## Formation energy, mean nearest-neighbour distance, density and density of states near the Fermi level across crystals of space group C2/m

The table lists formation energy, mean nearest-neighbour distance, density and density of states near the Fermi level for 10 crystals of space group C2/m, all computed with r2SCAN in VASP.

| crystal | formation energy (eV/atom) | mean nearest-neighbour distance (Å) | density (g/cm³) | DOS within 0.2 eV of the Fermi level (states/eV per atom) |
|---|---|---|---|---|
| Ti2VCrC4 | −0.612 | 2.088 | 5.49 | 0.46 |
| Al6CuRu2 | −0.532 | 2.574 | 5.72 | 0.19 |
| ZrVC2 | −0.670 | 2.180 | 6.27 | 0.43 |
| Ti2Mo3 | −0.073 | 2.688 | 8.03 | 0.99 |
| Zr2HfCrN4 | −1.636 | 2.186 | 8.68 | 0.33 |
| TaNb4N5 | −1.170 | 2.165 | 9.54 | 0.34 |
| VWGe4 | 0.004 | 2.653 | 9.85 | 0.36 |
| Ta3NbC4 | −0.721 | 2.231 | 12.70 | 0.33 |
| Ag2Pt3 | 0.023 | 2.777 | 16.62 | 0.74 |
| W7Mo | 0.001 | 2.731 | 18.27 | 0.42 |

Crystals with a higher formation energy mostly have a larger mean nearest-neighbour distance too. One exception is Ti2VCrC4. Its formation energy is higher than that of Zr2HfCrN4 (−0.612 eV/atom vs −1.636 eV/atom), but its mean nearest-neighbour distance is smaller (2.088 Å vs 2.186 Å). The highest formation energy belongs to Ag2Pt3 (0.023 eV/atom) and the lowest to Zr2HfCrN4 (−1.636 eV/atom).